# Crystals of space group Amm2: density and mean nearest-neighbour distance from calculations

For 15 crystals of space group Amm2 we calculated the density and mean nearest-neighbour distance with LDA in CP2K, and the table collects the results. Unlike the other columns, the mean atomic mass is fixed by the formula alone.

| crystal | density (g/cm³) | mean atomic mass (u) | mean nearest-neighbour distance (Å) |
|---|---|---|---|
| AlBN2 | 2.679 | 16.5 | 1.5226 |
| GaB5As2N4 | 3.707 | 27.5 | 1.5644 |
| GaInB2N4 | 6.001 | 32.8 | 1.7162 |
| ZrTi3N4O2 | 3.701 | 32.3 | 1.8813 |
| Si4Ge3C | 4.044 | 42.8 | 2.1381 |
| Ni4Si3Ge | 7.172 | 49.0 | 2.2981 |
| SiGe7 | 4.890 | 67.1 | 2.3951 |
| TiNiSi4 | 4.738 | 36.5 | 2.4217 |
| Si5Pb3 | 6.293 | 95.3 | 2.4599 |
| Ti3Al4Mo3 | 5.980 | 53.9 | 2.5041 |
| In8As5P3 | 5.411 | 86.6 | 2.5651 |
| In4As3P | 5.508 | 89.4 | 2.5771 |
| Sn2SeS | 6.059 | 87.1 | 2.6277 |
| Y4Al4SiGe3 | 5.154 | 59.1 | 2.7244 |
| LaYTe6 | 6.873 | 124.2 | 3.1182 |

Of all the crystals here, LaYTe6 has the largest mean nearest-neighbour distance, at 3.1182 Å, and AlBN2 has the smallest, at 1.5226 Å. Roughly speaking, the crystals that have the higher mean atomic mass are also the ones with the larger mean nearest-neighbour distance, though there are exceptions. Si5Pb3 and Y4Al4SiGe3 go against the trend. Si5Pb3 has the higher mean atomic mass of the two (95.3 u versus 59.1 u), but its mean nearest-neighbour distance of 2.4599 Å is smaller than the 2.7244 Å we get for Y4Al4SiGe3.